Here we gather the calculated density, shear modulus, lattice parameter c and lattice parameter b of 6 crystals of space group Pmc2_1. Every value was obtained with rVV10 using the unnamed plane-wave code.

```
crystal  density (g/cm³)  shear modulus (GPa)   c (Å)  b (Å)
WMoO6              6.060                   49  14.187  3.875
GeSnS2             4.411                   19  11.125  4.444
GeSnSe2            5.384                   15  11.533  4.577
GePbSe2            6.625                   15  11.767  4.471
GeSnTe2            5.802                   12  12.245  4.752
Ge2TeSe            5.265                   10  11.810  4.546
```

WMoO6 stands out with a shear modulus of 49 GPa, the highest in the table, while the shear modulus of Ge2TeSe, at 10 GPa, is the lowest. As a tendency, the crystals whose lattice parameter b is larger show a lower shear modulus, even if a few do not fit. A counterexample is provided by GeSnSe2, whose lattice parameter b of 4.577 Å is larger than the 4.546 Å of Ge2TeSe, while its shear modulus (15 GPa) is nevertheless higher than the 10 GPa of Ge2TeSe. Going down a group for one element while keeping the rest fixed, as in GeSnS2 19 GPa, GeSnSe2 15 GPa, GeSnTe2 12 GPa, the shear modulus decreases steadily.